We calculated the mean nearest-neighbour distance and effective hole mass of 8 crystals that contain potassium using r2SCAN as implemented in VASP. The table below collects the values. The average atomic mass came from the formula alone, not from the calculations.

| crystal | structure | mean atomic mass (u) | mean nearest-neighbour distance (Å) | hole mass (mₑ) |
|---|---|---|---|---|
| K2NaAsCl6 | Fm-3m | 38.9 | 2.73 | 2.296 |
| KHf2FeO6 | Amm2 | 54.8 | 2.06 | 1.791 |
| KBr | CsCl type | 59.5 | 3.44 | 1.116 |
| K4Ag2AsP | Amm2 | 59.8 | 2.92 | 1.855 |
| KYBr2Cl2 | R3m | 59.8 | 2.87 | 1.180 |
| K2SnAs2 | Ibam | 69.3 | 2.93 | 1.388 |
| KTlO | C2/m | 86.5 | 2.45 | 1.566 |
| KGeI3 | cubic perovskite | 98.5 | 3.20 | 0.046 |

Where the mean nearest-neighbour distance was larger, the effective hole mass was usually smaller. A counterexample came from K2NaAsCl6 and KHf2FeO6: with 2.73 Å the mean nearest-neighbour distance of K2NaAsCl6 was larger than the 2.06 Å of KHf2FeO6, but its effective hole mass of 2.296 mₑ was larger than 1.791 mₑ.

For the 3 crystals that contain arsenic, the average effective hole mass was 1.846 mₑ. The remaining crystals averaged 1.140 mₑ. Among these crystals, K2NaAsCl6 had the largest effective hole mass, at 2.296 mₑ, and KGeI3 the smallest, at 0.046 mₑ.

Whether every one of these crystals could be made was not something the calculations could answer. Some were known only on paper.